Computed band gap, electron affinity and ionisation energy of films with (001) faces that contain oxygen

For 8 films with (001) faces that contain oxygen, the band gap, electron affinity and ionisation energy were computed with RPBE in SIESTA. The table shows them. Before these calculations, the structures were relaxed with PBE, a different method.

| crystal | crystal structure | film | band gap (eV) | electron affinity (eV) | ionisation energy (eV) |
|---|---|---|---|---|---|
| SrZrO3(001) | Pnma | 8.7 Å | 3.50 | 1.779 | 5.3 |
| ScAlO3(001) | C2/m | 12.8 Å | 3.83 | 1.961 | 5.8 |
| HfO2(001) | P2_1/c | 7.9 Å | 4.37 | 2.513 | 6.9 |
| HfSiO4(001) | I4_1/a | 5.3 Å | 4.46 | 2.686 | 7.1 |
| MgTi2O5(001) | Cmcm | 5.1 Å | 2.70 | 2.890 | 5.6 |
| ScTaO4(001) | P2/c | 7.7 Å | 3.00 | 3.185 | 6.2 |
| MoPbO4(001) | I4_1/a | 9.2 Å | 2.66 | 4.231 | 6.9 |
| Ag2CO3(001) | P2_1/m | 10.0 Å | 1.18 | 4.646 | 5.8 |

Crystals with a larger band gap mostly have a smaller electron affinity, though not without exceptions. An exception is HfSiO4(001): its band gap is larger than that of SrZrO3(001) (4.46 eV against 3.50 eV), yet its electron affinity is larger (2.686 eV against 1.779 eV). Ag2CO3(001) has the largest electron affinity in the table (4.646 eV). The smallest electron affinity belongs to SrZrO3(001) (1.779 eV). Close in band gap (2.70 eV for MgTi2O5(001), 2.66 eV for MoPbO4(001)), the two differ clearly in electron affinity: 2.890 eV and 4.231 eV.